## Computed band gaps of crystals of three elements

We calculate the band gaps of 9 crystals of three elements with rMS-RPBEl, using VASP, and collect the results below. The crystal structures come from an earlier relaxation with r2SCAN+rVV10. The formula alone sets the mean atomic mass, so this column is not a calculated result.

```
crystal    structure  mean atomic mass (u)  band gap (eV)
Ge2Sb2Te5      P-3m1                 114.1           0.00
SiHCl2        P2_1/c                  25.0           5.12
GeSnSe2       Pmn2_1                  87.3           0.57
SnHCl2        P2_1/c                  47.7           3.59
PtMoTe4        P-6m2                 133.6           0.00
TiMoTe4        P-6m2                 109.0           0.00
HCCl2         P2_1/c                  21.0           5.76
PbHCl2        P2_1/c                  69.8           0.93
NbMoTe4        P-6m2                 116.5           0.00
```

The mean atomic mass and the band gap mostly move in opposite directions across the table. Splitting the table, the 4 crystals that contain chlorine give a mean band gap of 3.85 eV, the remaining ones 0.11 eV.